Below are 12 crystals of space group P6_3mc. For each one the table gives the maximum zone-centre phonon frequency without LO shift and elastic constant C13, as calculated with PBEsol in the unnamed code.

<table>
<tr><th>crystal</th><th>max. phonon at Γ, no LO shift (cm⁻¹)</th><th>C13 (GPa)</th></tr>
<tr><td>CaInAsO</td><td>543.8</td><td>37</td></tr>
<tr><td>ZnHgS2</td><td>329.0</td><td>48</td></tr>
<tr><td>LaCdGe</td><td>213.9</td><td>50</td></tr>
<tr><td>ScAlAu</td><td>331.1</td><td>67</td></tr>
<tr><td>LaAuSi</td><td>288.0</td><td>71</td></tr>
<tr><td>Mg2Pd3O8</td><td>664.3</td><td>92</td></tr>
<tr><td>Zn2CdO3</td><td>558.9</td><td>101</td></tr>
<tr><td>ZrTaAlC</td><td>637.1</td><td>104</td></tr>
<tr><td>TiAlMoC</td><td>692.1</td><td>107</td></tr>
<tr><td>VSiC2</td><td>769.4</td><td>125</td></tr>
<tr><td>HfSiC2</td><td>835.0</td><td>125</td></tr>
<tr><td>NbAlWC</td><td>675.1</td><td>154</td></tr>
</table>

Of all entries, HfSiC2 has the highest maximum zone-centre phonon frequency without LO shift at 835.0 cm⁻¹, and LaCdGe has the lowest maximum zone-centre phonon frequency without LO shift at 213.9 cm⁻¹. In most cases, the crystals with a higher elastic constant C13 also show a higher maximum zone-centre phonon frequency without LO shift. Counterexample: LaAuSi, elastic constant C13 71 GPa, maximum zone-centre phonon frequency without LO shift 288.0 cm⁻¹, against CaInAsO, elastic constant C13 37 GPa, maximum zone-centre phonon frequency without LO shift 543.8 cm⁻¹. The elastic constant C13 is higher for LaAuSi, the maximum zone-centre phonon frequency without LO shift lower. A mean maximum zone-centre phonon frequency without LO shift of 721.7 cm⁻¹ applies to the 5 crystals that contain carbon, against 418.4 cm⁻¹ for all other entries.